# Computed minimum direct gap and mean nearest-neighbour distance of selected crystals of three elements

The table lists the minimum direct gap and mean nearest-neighbour distance of 13 crystals of three elements, calculated with PBEsol in Quantum ESPRESSO 7.5.

| crystal | minimum direct gap (eV) | mean nearest-neighbour distance (Å) |
|---|---|---|
| Cs3BiCl6 (Fm-3m) | 3.86 | 3.0339 |
| LiGaO2 (I4_1/amd) | 3.74 | 1.9703 |
| MgGeO3 (R32) | 3.13 | 1.9311 |
| Al2CdS4 (I-4) | 2.85 | 2.2992 |
| Ca2TeSe (R-3m) | 2.30 | 3.0058 |
| MgNb2O6 (P4_2/mnm) | 2.29 | 1.9874 |
| HfGeO3 (cubic perovskite) | 1.83 | 2.2010 |
| LiInS2 (R-3m) | 1.80 | 2.6266 |
| SrMg2Sb2 (P-3m1) | 1.54 | 2.9557 |
| TiSiC2 (R3m) | 1.36 | 1.9272 |
| Cu4BrCl3 (P3m1) | 0.52 | 2.2933 |
| NiSi3P4 (I-42m) | 0.48 | 2.1906 |
| BaHgTe2 (R-3m) | 0.20 | 3.1824 |

The values show no clear connection between mean nearest-neighbour distance and minimum direct gap. Al2CdS4 and Cu4BrCl3 have nearly the same mean nearest-neighbour distance (2.2992 Å and 2.2933 Å) but clearly different minimum direct gaps (2.85 eV and 0.52 eV).